**Crystals that contain sodium: formation energy, volume per atom and density**

Using Quantum ESPRESSO with PBE, the formation energy, volume per atom and density were calculated for 7 crystals that contain sodium, and the results are collected in the table below. Unlike the other columns, the mean atomic mass was not calculated in the runs but simply worked out from the formula.

| crystal | structure | formation energy (eV/atom) | volume per atom (Å³) | mean atomic mass (u) | density (g/cm³) |
|---|---|---|---|---|---|
| Na2O | P6_3/mmc | -1.036 | 13.6 | 21 | 2.52 |
| NaF | rock salt | -2.706 | 13.1 | 21 | 2.66 |
| NaLiSc2S4 | P4/mmm | -1.606 | 18.4 | 31 | 2.80 |
| NaBeAs | P6_3/mmc | -0.395 | 19.1 | 36 | 3.09 |
| NaScSe2 | I4_1/amd | -1.501 | 22.9 | 56 | 4.09 |
| Na4Tl3Cd | P-4m2 | -0.129 | 27.2 | 102 | 6.24 |
| Na4Tl3Cu | P-4m2 | -0.014 | 25.2 | 96 | 6.33 |

Looking at the formation energy, the two ends of the range are Na4Tl3Cu with -0.014 eV/atom and NaF with -2.706 eV/atom. The volume per atom and the formation energy seem to follow each other: in most cases, a crystal with a larger volume per atom also has a higher formation energy. NaLiSc2S4 departs from this tendency: its volume per atom is larger than that of Na2O (18.4 Å³ against 13.6 Å³), yet its formation energy is lower (-1.606 eV/atom against -1.036 eV/atom).